### Crystals of space group Fm-3m, with calculated band gap, volume per atom and density of states near the Fermi level

The data cover 8 crystals of space group Fm-3m. Their band gap, volume per atom and density of states near the Fermi level were computed in GPAW at the r2SCAN level.

| crystal | band gap (eV) | volume per atom (Å³) | DOS within 0.2 eV of the Fermi level (states/eV per atom) |
|---|---|---|---|
| Sr2CuWO6 | 0.0 | 12.4 | 0.200 |
| Cu3Sn | 0.0 | 14.1 | 0.200 |
| HfVIr6 | 0.0 | 14.6 | 0.503 |
| Pd3Sn | 0.0 | 16.2 | 0.400 |
| Li3Pb | 0.0 | 18.6 | 0.314 |
| Tl2MoCl6 | 0.0 | 26.5 | 0.624 |
| Ca3In | 0.0 | 32.5 | 0.667 |
| Cs2MoBr6 | 0.0 | 35.2 | 0.716 |

As a rule, a higher density of states near the Fermi level comes with a larger volume per atom. The trend is clear but not strict. HfVIr6 and Li3Pb form an exception. The density of states near the Fermi level of HfVIr6 is 0.503 states/eV per atom, against 0.314 states/eV per atom for Li3Pb. The volume per atom of HfVIr6 is 14.6 Å³, which is smaller than the 18.6 Å³ of Li3Pb. Cs2MoBr6 has the largest volume per atom, with 35.2 Å³. Sr2CuWO6 has the smallest, with 12.4 Å³.